For 18 point defects in crystals that contain molybdenum, the change in volume per atom and distance to the site's neighbours given here were calculated with GFN1-xTB, using tblite.

| crystal | crystal structure | defect | change in volume (%) | mean distance to neighbours (Å) |
|---|---|---|---|---|
| WMo3Se2S6 | P3m1 | 16.7% N | -1.1 | 1.98 |
| W2MoS6 | Cm | V-doped, cell of 36 atoms | -1.5 | 2.37 |
| Mo4Se5S3 | Cm | 20% P | -0.8 | 2.44 |
| NbWMo2S8 | P-6m2 | Sc-doped, cell of 48 atoms | 0.2 | 2.45 |
| WMoSe2S2 | P-6m2 | Sc-doped, cell of 24 atoms | 0.6 | 2.47 |
| NbMoS4 | P-6m2 | Sc-doped, cell of 24 atoms | 0.3 | 2.48 |
| MoSe2 | P6_3/mmc | W-doped, −3% biaxial strain in the (0001) plane, cell of 24 atoms | -0.4 | 2.51 |
| W3MoSe7S | P3m1 | Ta-doped, cell of 36 atoms | -0.5 | 2.54 |
| NbMo3S8 | P-6m2 | 12.5% P | -2.7 | 2.55 |
| WMo3Se4S4 | P3m1 | 6.25% As | -0.8 | 2.57 |
| Mo6SnS8 | R-3 | 12.5% Se | 1.5 | 2.61 |
| TiMoSe4 | P-6m2 | 6.25% As | -3.1 | 2.64 |
| TaMo3Se2S6 | Pm | 8.33% As | -2.7 | 2.67 |
| W2Mo2SeS7 | P3m1 | Te-doped, cell of 48 atoms | 0.9 | 2.71 |
| TaMo3S8 | P-6m2 | Cl-doped, cell of 36 atoms | 0.9 | 2.77 |
| MoSeS | R3m | 25% Sb | -5.3 | 2.79 |
| Mo2Se3S | P3m1 | Sb-doped, cell of 24 atoms | -3.4 | 2.85 |
| Mo4TeSe5S2 | P3m1 | 6.67% Cl | 0.7 | 2.91 |

The change in volume per atom does not follow the distance to the site's neighbours in any clear way here. At 1.5 %, the change in volume per atom of Mo6SnS8 with 12.5% Se is the largest listed here. The smallest value, -5.3 %, is that of MoSeS with 25% Sb. Although their distances to the site's neighbours are close (2.77 Å for Cl-doped TaMo3S8, 2.79 Å for MoSeS with 25% Sb), the changes in volume per atom of Cl-doped TaMo3S8 and MoSeS with 25% Sb differ clearly: 0.9 % against -5.3 %.